Crystals of two elements compared by minimum direct gaps

This table gives minimum direct gaps for 13 crystals of two elements. None of these values are measured. They come from LDA (VWN) calculations carried out in FLEUR MaX-R8.1. We took the structures as relaxed with PBE and did not relax them again. Unlike the other columns, the mean atomic mass follows from the chemical formula and needs no calculation.

| crystal | structure | mean atomic mass (u) | minimum direct gap (eV) |
|---|---|---|---|
| CsI | CsCl type | 129.9 | 3.42 |
| CsBr | CsCl type | 106.4 | 3.88 |
| Cs2O | P6_3/mmc | 93.9 | 1.15 |
| AlSb | zinc blende | 74.4 | 1.10 |
| SnC | zinc blende | 65.4 | 0.64 |
| AlAs | wurtzite | 51.0 | 1.56 |
| GaP | zinc blende | 50.3 | 1.36 |
| Ga2O3 | P-3m1 | 37.5 | 2.36 |
| TiO2 | I4_1/amd | 26.6 | 2.32 |
| Al2O3 | R-3c | 20.4 | 5.80 |
| SiC | zinc blende | 20.0 | 4.50 |
| SiC | P6_3mc | 20.0 | 3.30 |
| Si3C5 | P-43m | 18.0 | 1.38 |

Al2O3 has the largest minimum direct gap in the table (5.80 eV), and SnC the smallest (0.64 eV). We see no clear trend connecting the minimum direct gap to the mean atomic mass here.